**Crystals that contain tungsten: Fermi velocity and density of states near the Fermi level**

The table lists Fermi velocity and density of states near the Fermi level for 7 crystals that contain tungsten, calculated with revPBE in FLEUR. Prior to these calculations, all structures were relaxed with PBE. Unlike the other quantities, the mean atomic mass requires no calculation of the crystal. It is fixed by the formula.

| crystal | structure | mean Fermi velocity (×10⁵ m/s) | DOS within 0.2 eV of the Fermi level (states/eV per atom) | mean atomic mass (u) |
|---|---|---|---|---|
| HfWN2 | P-6m2 | 2.672 | 0.3 | 97.6 |
| WMoC2 | P-3m1 | 3.768 | 0.3 | 76.0 |
| TiWN | P3m1 | 5.211 | 0.4 | 81.9 |
| TaW | Cmmm | 6.304 | 0.8 | 182.4 |
| WP | WC type | 6.603 | 0.4 | 107.4 |
| TaW | CsCl type | 6.760 | 0.7 | 182.4 |
| WN | WC type | 6.984 | 0.5 | 98.9 |

Of all entries, WN has the highest Fermi velocity, 6.984 ×10⁵ m/s, and HfWN2 the lowest, 2.672 ×10⁵ m/s. The data show a tendency for a higher Fermi velocity to go with a higher density of states near the Fermi level. The tendency does not hold for WN compared with TaW (Cmmm). Although the Fermi velocity of WN is higher (6.984 ×10⁵ m/s against 6.304 ×10⁵ m/s), its density of states near the Fermi level, 0.5 states/eV per atom, is lower than the 0.8 states/eV per atom of TaW (Cmmm).